# Volume per atom and density of crystals that contain hydrogen

Below are 18 crystals that contain hydrogen. The columns give their volume per atom and density. These values come from PBE calculations in the unnamed plane-wave code. The mean atomic mass is not a calculated result. It follows from the formula.

| crystal | mean atomic mass (u) | volume per atom (Å³) | density (g/cm³) |
|---|---|---|---|
| Li2H (I4_1/amd) | 5 | 11.7 | 0.7 |
| BeH2 (P2) | 4 | 8.6 | 0.7 |
| NaH6 (Pm-3m) | 4 | 6.9 | 1.0 |
| AlH6 (P-6m2) | 5 | 6.8 | 1.2 |
| ZrHCl4 (P4/mmm) | 39 | 38.1 | 1.7 |
| Mg8H (Imm2) | 22 | 20.9 | 1.7 |
| Mg3H (P6_3/mcm) | 18 | 17.3 | 1.8 |
| RbH3 (Cmmm) | 22 | 17.1 | 2.2 |
| Al2H (Cmcm) | 18 | 13.6 | 2.2 |
| TiH6 (P6/mmm) | 8 | 4.8 | 2.7 |
| BaH4 (P-6m2) | 28 | 15.0 | 3.1 |
| Na2HgH4 (F-43m) | 36 | 13.0 | 4.6 |
| Ge2H (P6_3/mmc) | 49 | 15.8 | 5.1 |
| Zr3H (P6_3mc) | 69 | 18.4 | 6.2 |
| TaSiH4 (F-43m) | 36 | 9.1 | 6.5 |
| In8H (P2/m) | 102 | 25.6 | 6.6 |
| Tl3H2 (R-3m) | 123 | 23.2 | 8.8 |
| Mo6H (P-4m2) | 82 | 14.0 | 9.8 |

The mean atomic mass mostly grows with the density. A few crystals may break this pattern. TiH6 and ZrHCl4 go against this tendency. TiH6 has the higher density, 2.7 g/cm³ against 1.7 g/cm³. Yet its mean atomic mass is lower, 8 u against 39 u. Why is ZrHCl4 less dense than TiH6 despite its heavier atoms? The answer is the volume per atom. It is 38.1 Å³ for ZrHCl4 and 4.8 Å³ for TiH6. Density is the mean atomic mass over this volume. The volume difference is the whole reason.